**Computed mean nearest-neighbour distance and density of states near the Fermi level across crystals that contain aluminium**

For 9 crystals that contain aluminium, the table gives mean nearest-neighbour distance and density of states near the Fermi level. The values come from TPSS calculations that I run in VASP 6.6.1.

| crystal | mean nearest-neighbour distance (Å) | DOS within 0.2 eV of the Fermi level (states/eV per atom) |
|---|---|---|
| Ba2AlOsSe6 (Fm-3m) | 2.7158 | 1.032 |
| Al2SbAs (P4/mmm) | 2.7552 | 0.520 |
| TiAlPtRu (P4mm) | 2.6422 | 0.510 |
| Al3Mo2 (Fmmm) | 2.6755 | 0.426 |
| AlNi (CsCl type) | 2.4854 | 0.412 |
| AlPt (CsCl type) | 2.6648 | 0.334 |
| MnAlCu2 (Heusler) | 2.5426 | 0.328 |
| AlGa3As2N2 (P3m1) | 2.1020 | 0.123 |
| Al2InBAs4 (P3m1) | 2.3639 | 0.051 |

The density of states near the Fermi level and the mean nearest-neighbour distance mostly go together. A higher density of states near the Fermi level usually comes with a larger mean nearest-neighbour distance. Compare Ba2AlOsSe6 with Al2SbAs. The density of states near the Fermi level is 1.032 states/eV per atom for Ba2AlOsSe6 and 0.520 states/eV per atom for Al2SbAs. The mean nearest-neighbour distance is 2.7158 Å and 2.7552 Å. So Ba2AlOsSe6 has the higher density of states near the Fermi level and yet the smaller mean nearest-neighbour distance.